Crystals of space group P4mm: minimum direct gap and lattice parameter a

The following table contains minimum direct gap and lattice parameter a for 6 crystals of space group P4mm. The values were calculated with GPAW at the PW91 level.

| crystal | minimum direct gap (eV) | a (Å) |
|---|---|---|
| TiPbSO2 | 1.48 | 3.8324 |
| NaLiCu2Se2 | 0.28 | 3.9830 |
| BaTiO3 | 2.35 | 3.9939 |
| Sr2H2BrCl | 4.08 | 4.1599 |
| WMoO6 | 0.16 | 5.3075 |
| MoTeO6 | 1.34 | 5.3469 |

Among the crystals listed, Sr2H2BrCl has the largest minimum direct gap, at 4.08 eV, and WMoO6 the smallest, at 0.16 eV. The minimum direct gap and the lattice parameter a do not appear to be related in any clear way here.